## Elastic constant C12, elastic constant C44, mean nearest-neighbour distance and transverse speed of sound across crystals that contain tungsten

The table below lists elastic constant C12, elastic constant C44, mean nearest-neighbour distance and transverse speed of sound for 9 crystals that contain tungsten. All values were calculated with LDA in Quantum ESPRESSO 7.5.

| crystal | structure | C12 (GPa) | C44 (GPa) | mean nearest-neighbour distance (Å) | transverse speed of sound (km/s) |
|---|---|---|---|---|---|
| RuWSi | half-Heusler | 211.12 | 110.06 | 2.4849 | 2.8 |
| Ta2PtW | P4/mmm | 184.02 | 114.63 | 2.7593 | 2.1 |
| Zn4WO7 | F-43m | 162.56 | 55.69 | 1.9038 | 2.4 |
| PtWMo2 | P4/mmm | 263.19 | 201.81 | 2.7543 | 2.9 |
| Ti2PtW | P4/mmm | 172.18 | 86.15 | 2.6811 | 2.6 |
| WP | WC type | 149.60 | 197.38 | 2.4340 | 3.5 |
| WN | WC type | 211.50 | 138.85 | 2.1710 | 3.4 |
| WO3 | P6/mmm | 96.80 | 59.48 | 1.8944 | 4.3 |
| CrWMo2N4 | P-3m1 | 233.96 | 243.10 | 2.0988 | 4.7 |

The elastic constant C44 ranges from 55.69 GPa for Zn4WO7 to 243.10 GPa for CrWMo2N4. Crystals with a higher elastic constant C44 mostly have a higher elastic constant C12 as well. It is a tendency, not a strict rule. WP is one case that doesn't fit. Its elastic constant C44 of 197.38 GPa is higher than the 110.06 GPa of RuWSi. Its elastic constant C12 of 149.60 GPa is lower than the 211.12 GPa of RuWSi.